### Minimum direct gap and formation energy of crystals of space group Pnma

For 11 crystals of space group Pnma, I calculated minimum direct gap and formation energy with PBE in CP2K, and the table collects them. Mean atomic masses are taken from the formulas rather than calculated.

```
crystal  mean atomic mass (u)  minimum direct gap (eV)  formation energy (eV/atom)
LaGaO3                   51.3                     3.36                       -2.61
CdSnO3                   55.8                     0.44                       -1.28
Al2GeO5                  25.8                     3.59                       -2.43
LaInO3                   60.3                     2.65                       -2.43
KCdCl3                   51.6                     3.67                       -1.50
LiTaO3                   47.2                     2.53                       -2.68
LaScO3                   46.4                     4.11                       -3.50
PbZrO3                   69.3                     2.72                       -2.48
Zn2BrN                   56.2                     1.97                       -0.41
Al2SiO5                  20.3                     5.12                       -2.90
BiSeCl                  107.8                     1.60                       -0.70
```

- The largest minimum direct gap in the table belongs to Al2SiO5 at 5.12 eV, and the smallest to CdSnO3 at 0.44 eV.
- By and large, the minimum direct gap is smaller for crystals whose mean atomic mass is higher.
- Compare PbZrO3 with CdSnO3: PbZrO3 has the higher mean atomic mass, 69.3 u against 55.8 u, while its minimum direct gap of 2.72 eV is larger than the 0.44 eV of CdSnO3.